Computed values of mean nearest-neighbour distance and transverse speed of sound for crystals of space group P3m1 that contain carbon

For 8 crystals of space group P3m1 that contain carbon, the mean nearest-neighbour distance and transverse speed of sound were calculated with LDA in CP2K, and the results are collected in the following table.

| crystal | mean nearest-neighbour distance (Å) | transverse speed of sound (km/s) |
|---|---|---|
| GeC | 1.950 | 5.25 |
| SiSnC2 | 1.952 | 4.90 |
| Si3C | 2.002 | 4.73 |
| SiGePbC | 2.093 | 2.90 |
| Ge3C | 2.105 | 3.22 |
| Si5C | 2.105 | 4.95 |
| Si3Sn2C | 2.190 | 3.24 |
| GeSn2C | 2.285 | 2.56 |

The largest mean nearest-neighbour distance in the table is found for GeSn2C (2.285 Å), and the smallest mean nearest-neighbour distance for GeC (1.950 Å). As a rule, though not without exceptions, the crystals with the larger mean nearest-neighbour distances are those with the lower transverse speeds of sound. Comparison of Si5C with Si3C shows a departure from this pattern. The mean nearest-neighbour distance of Si5C is larger (2.105 Å compared with 2.002 Å), whereas its transverse speed of sound is higher (4.95 km/s compared with 4.73 km/s). The comparison of SiGePbC with Si5C is instructive. With a mean nearest-neighbour distance of 2.093 Å and 2.105 Å, respectively, the two are almost alike in this respect, but their transverse speeds of sound of 2.90 km/s and 4.95 km/s are clearly distinct.